## Crystals of space group Amm2: mean nearest-neighbour distance and maximum zone-centre phonon frequency without LO shift

Let us work through a set of 15 crystals of space group Amm2. Their mean nearest-neighbour distance and maximum zone-centre phonon frequency without LO shift were calculated with the chgnet package at the CHGNet 0.3.0 level and are listed below. Keep in mind that some of these crystals exist only on paper, and calculations of this kind cannot tell us whether all of them can be made.

```
crystal    mean nearest-neighbour distance (Å)  max. phonon at Γ, no LO shift (cm⁻¹)
Si3Ge4Sn                                 2.463                                270.94
Si7Ge                                    2.372                                396.01
PbZrO3                                   2.113                                509.73
CaZrSeO2                                 2.337                                510.54
SrZrO3                                   2.180                                539.05
SnPbO3                                   2.126                                541.86
LaLu2FeO6                                2.139                                563.41
ZrGeO3                                   1.955                                600.88
LaLu2AlO6                                2.108                                614.57
LiTiWO5                                  1.895                                680.44
WMoO5                                    1.924                                784.31
TaWO5                                    1.933                                787.76
IrWO5                                    1.918                                825.87
Mg2CrSeO8                                1.734                                848.43
WMoO6                                    1.842                                868.97
```

Comparing the columns, crystals with a larger mean nearest-neighbour distance mostly have a lower maximum zone-centre phonon frequency without LO shift. An exception appears with SrZrO3 and PbZrO3. Although SrZrO3 has the larger mean nearest-neighbour distance (2.180 Å against 2.113 Å), its maximum zone-centre phonon frequency without LO shift of 539.05 cm⁻¹ is higher than the 509.73 cm⁻¹ of PbZrO3. The largest mean nearest-neighbour distance in the table belongs to Si3Ge4Sn (2.463 Å). The smallest belongs to Mg2CrSeO8 (1.734 Å).